This table brings together 12 crystals of space group C2/m that contain oxygen and reports their density and maximum zone-centre phonon frequency without LO shift, which we compute with SevenNet-0 in SevenNet.

```
crystal    density (g/cm³)  max. phonon at Γ, no LO shift (cm⁻¹)
Al3InO6                4.4                                 829.1
FeNi5O6                6.4                                 519.1
Zr3Hf2O10              7.8                                 627.0
Al4GeO8                3.9                                 841.7
LaYCu2O4               5.1                                 677.5
Mg2Bi2O7               5.6                                 718.0
Sc2Sn2O7               4.4                                 914.3
Ca2ZrRuO6              4.8                                 721.2
Mg2Sb2O7               4.3                                 880.1
MgSiO3                 3.2                                1007.0
Mg3Zn2O5               4.8                                 541.9
La4GaCuO8              6.8                                 605.0
```

On the whole, the maximum zone-centre phonon frequency without LO shift falls as the density rises: where the density is higher, the maximum zone-centre phonon frequency without LO shift is mostly lower. One exception involves Mg2Bi2O7 and Mg3Zn2O5. Although Mg2Bi2O7 has the higher density, with 5.6 g/cm³ against 4.8 g/cm³, its maximum zone-centre phonon frequency without LO shift of 718.0 cm⁻¹ is higher than that of Mg3Zn2O5, 541.9 cm⁻¹. A further exception involves Zr3Hf2O10 and FeNi5O6. The density of Zr3Hf2O10 is higher than that of FeNi5O6 (7.8 g/cm³ versus 6.4 g/cm³), but the maximum zone-centre phonon frequency without LO shift of Zr3Hf2O10, at 627.0 cm⁻¹, is higher than the 519.1 cm⁻¹ of FeNi5O6. Zr3Hf2O10 has the highest density in the table, 7.8 g/cm³, and MgSiO3 the lowest, 3.2 g/cm³.